Given below are band gap and maximum atomic spin moment of 12 crystals of four elements, as calculated with MS2 using GPAW 26.7.0. The crystal structures had been relaxed with a different method, PBEsol, before these calculations. No calculation was needed for the mean atomic mass, which follows directly from the formula.

```
crystal	band gap (eV)	mean atomic mass (u)	max. spin moment of an atom (μB)
Rb2KCrF6 (Fm-3m)	3.80	37.60	2.7
KNa2CrF6 (Fm-3m)	2.58	25.11	2.7
Rb2KFeF6 (Fm-3m)	2.50	37.99	4.2
Cs6ZnCoCl10 (I-42m)	2.43	70.90	2.4
Sr2NiTeO6 (I4/m)	1.36	45.75	1.7
Li2FeSiO4 (I-42m)	1.30	20.23	3.4
Li3Al2NiO6 (C2/m)	0.97	19.12	0.8
CrAgTeSe (R3m)	0.47	91.61	2.7
Sr2CoTeO6 (I4/m)	0.00	45.78	2.5
FeCoPdPt (Pmmm)	0.00	104.07	3.2
Hf3Fe3GePb2 (P-6)	0.00	132.23	1.8
MnCrN2F2 (Cmmm)	0.00	28.82	3.3
```

- The largest maximum atomic spin moment is found for Rb2KFeF6 (4.2 μB), the smallest for Li3Al2NiO6 (0.8 μB).
- In this table, the maximum atomic spin moment does not follow the mean atomic mass in any clear way.
- The mean maximum atomic spin moment is 3.2 μB for the 4 crystals that contain fluorine and 2.3 μB for all others.
- Rb2KCrF6 and Rb2KFeF6 have nearly the same mean atomic mass (37.60 u and 37.99 u), but their maximum atomic spin moment differs clearly: 2.7 μB against 4.2 μB.